### Computed defect formation energy, maximum shift of a host atom and outward shift of the neighbours for point defects in crystals that contain oxygen

This table gives calculated values, not measured ones: the defect formation energy, maximum shift of a host atom and outward shift of the neighbours of 6 point defects in crystals that contain oxygen, obtained with PET-MAD-S 1.6 in UPET.

| crystal | crystal structure | defect | defect formation energy (eV) | max. shift of a host atom (Å) | mean outward shift of neighbours (Å) |
|---|---|---|---|---|---|
| Mg3Pb2As2O2 | I4/mmm | Mg vacancy (4-fold site), cell of 35 atoms | 4.86 | 0.60 | 0.14 |
| SiGeO4 | C222_1 | Ge-on-Si antisite, cell of 24 atoms | 3.76 | 0.14 | 0.12 |
| Mg2ZnCdO4 | P4/mmm | Cd-on-Mg antisite, cell of 32 atoms | 3.23 | 0.13 | 0.12 |
| Li2AgAuO2 | Fmmm | Ag vacancy, cell of 35 atoms | 0.65 | 0.13 | 0.13 |
| KSrNbPO6 | F-43m | Sr-on-K antisite, cell of 40 atoms | −1.27 | 0.04 | −0.03 |
| Ba2ScPbO6 | Fm-3m | Sc-on-Ba antisite, cell of 30 atoms | −2.24 | 0.94 | −0.09 |

Where the defect formation energy is higher, the outward shift of the neighbours is mostly larger too. Counter to this tendency, the outward shift of the neighbours of the Ge-on-Si antisite in SiGeO4 (0.12 Å) is smaller than that of the Ag vacancy in Li2AgAuO2 (0.13 Å), even though the defect formation energy of the Ge-on-Si antisite in SiGeO4 is higher (3.76 eV vs 0.65 eV).

The defects are neutral, and their energies refer to atoms exchanged with the pure elements.